The table lists the shear modulus, bulk modulus and formation energy of 9 crystals of space group Amm2, all calculated with PET-OMat-S in UPET.

```
crystal	shear modulus (GPa)	bulk modulus (GPa)	formation energy (eV/atom)
Ca2CdPd	15.75	35.72	-0.50
Cd3CoSe4	17.54	45.58	-0.42
GaInB6Sb8	46.56	75.09	0.39
Th3Co3SnPb2	41.66	100.95	-0.35
Fe3CoAuPd	66.01	127.56	0.03
CuAuPd4Sn2	22.82	132.65	-0.36
InNi2Cu	47.64	141.00	-0.06
Fe3Ni5	103.18	240.90	-0.02
Co5IrWMo	133.10	254.61	-0.13
```

The formation energy and the shear modulus tend to rise together: a higher formation energy usually comes with a higher shear modulus. Compare GaInB6Sb8 with Co5IrWMo: a higher formation energy for GaInB6Sb8 (0.39 eV/atom against -0.13 eV/atom) comes with a lower shear modulus (46.56 GPa against 133.10 GPa). GaInB6Sb8 has the highest formation energy in the table, 0.39 eV/atom, and Ca2CdPd has the lowest, at -0.50 eV/atom.